# The band gap, mean nearest-neighbour distance and density of crystals of space group Pmn2_1 from calculation

For 17 crystals of space group Pmn2_1, the band gap, mean nearest-neighbour distance and density given below were calculated with PBE+D3(BJ) in the unnamed plane-wave code.

```
crystal,band gap (eV),mean nearest-neighbour distance (Å),density (g/cm³)
WTe2,0.00,2.75,9.81
WMoTe4,0.00,2.74,8.92
TaRhTe4,0.00,2.69,8.75
W2TeS3,0.70,2.46,8.53
ZrWTe4,0.00,2.78,8.35
WMoSe3S,0.77,2.47,7.91
AgBiPCl,0.68,2.55,6.87
NbIr2BiS8,0.00,2.42,6.55
HgSO4,1.44,1.62,6.24
BiSbS2I2,1.57,2.77,6.11
Mo2TeS3,0.59,2.45,6.04
SnO,1.30,2.15,5.97
MgAu2SiS4,1.69,2.23,5.73
Nb2TeS3,0.00,2.51,5.51
CdSe5,0.43,2.42,4.39
CuSiO3,0.00,1.67,3.79
CdS5,0.95,2.15,2.72
```

Among these crystals, the density is highest for WTe2 (9.81 g/cm³) and lowest for CdS5 (2.72 g/cm³). Crystals with a larger mean nearest-neighbour distance tend to have a higher density as well. One departure from this trend concerns BiSbS2I2 and W2TeS3. Although the mean nearest-neighbour distance of BiSbS2I2 is larger (2.77 Å versus 2.46 Å), its density is lower (6.11 g/cm³ versus 8.53 g/cm³). CdSe5 and HgSO4 also break the trend: the mean nearest-neighbour distance of CdSe5 is larger, at 2.42 Å compared with 1.62 Å, yet its density is lower, at 4.39 g/cm³ compared with 6.24 g/cm³. Although the mean nearest-neighbour distance is almost equal for the two crystals (2.46 Å for W2TeS3, 2.42 Å for CdSe5), they differ clearly in density (8.53 g/cm³ against 4.39 g/cm³).